We begin with a table of 8 hafnium-doped crystals. It shows the density of states near the Fermi level and change in volume per atom of each crystal, calculated in the unnamed code with PBE.

```
crystal   crystal structure                      defect  DOS within 0.4 eV of the Fermi level (states/eV per atom)  change in volume (%)
LaTe              rock salt  Hf-doped, cell of 32 atoms                                                        0.8                  -1.9
Nb2AlC             P6_3/mmc  Hf-doped, cell of 32 atoms                                                        0.4                   0.7
VO2                P4_2/mnm  Hf-doped, cell of 24 atoms                                                        0.5                   3.6
Zr2Ni                I4/mcm  Hf-doped, cell of 24 atoms                                                        1.2                  -0.1
ZrTi2N3              I4/mmm  Hf-doped, cell of 30 atoms                                                        0.4                   1.4
YAuGe                P6_3mc  Hf-doped, cell of 24 atoms                                                        0.3                  -1.5
Ti3NbSi8                 Cm  Hf-doped, cell of 24 atoms                                                        0.4                   1.9
TaNi3                  Pmmn  Hf-doped, cell of 32 atoms                                                        0.6                   0.7
```

Of the crystals in the table, Hf-doped VO2 has the largest change in volume per atom, 3.6 %, and Hf-doped LaTe has the smallest, -1.9 %. In this table, change in volume per atom and density of states near the Fermi level show no clear relation to each other.